The following table gathers calculated formation energy, density and volume per atom for 14 crystals of space group C2/m. The calculations were performed in VASP 6.6.1 at the PBE level. The mean atomic mass is not a result of the calculations but follows directly from the chemical formula.

| crystal | mean atomic mass (u) | formation energy (eV/atom) | density (g/cm³) | volume per atom (Å³) |
|---|---|---|---|---|
| Si3SnC | 43.00 | 0.4099 | 4.122 | 17.319 |
| In2BSb2P | 85.82 | 0.2315 | 5.816 | 24.502 |
| AlIn2Sb2P | 88.52 | 0.0288 | 5.499 | 26.729 |
| Ga2Ru3Sb2 | 98.03 | -0.0895 | 8.536 | 19.070 |
| MgAg2 | 80.02 | -0.1360 | 7.224 | 18.392 |
| CdPbTe2 | 143.70 | -0.3379 | 7.474 | 31.928 |
| BaZrSb6 | 119.89 | -0.3386 | 6.153 | 32.356 |
| WP2 | 81.93 | -0.3823 | 9.162 | 14.850 |
| VPt4Mo | 154.54 | -0.4706 | 17.061 | 15.041 |
| TaPb2BiS6 | 99.67 | -0.5282 | 6.489 | 25.503 |
| TiMo2SnS8 | 51.25 | -0.6566 | 4.080 | 20.860 |
| Na2IrO3 | 47.70 | -1.2065 | 6.742 | 11.748 |
| Sc5InN6 | 35.30 | -1.5215 | 4.973 | 11.787 |
| Mg4SiGeO8 | 23.28 | -2.4977 | 3.753 | 10.300 |

The extremes of density are found in VPt4Mo (17.061 g/cm³) and Mg4SiGeO8 (3.753 g/cm³). Taken as a whole, the table shows the density increasing with the mean atomic mass, albeit not in every case. Compare BaZrSb6 with WP2. With 119.89 u against 81.93 u, BaZrSb6 has a higher mean atomic mass, yet its density of 6.153 g/cm³ is lower than the 9.162 g/cm³ of WP2. The lower density of BaZrSb6 comes about despite its heavier atoms, because they take up more space, 32.356 Å³ per atom compared with 14.850 Å³ for WP2. It should be borne in mind that such calculations say nothing about whether every one of these crystals can be synthesised. Some are purely hypothetical.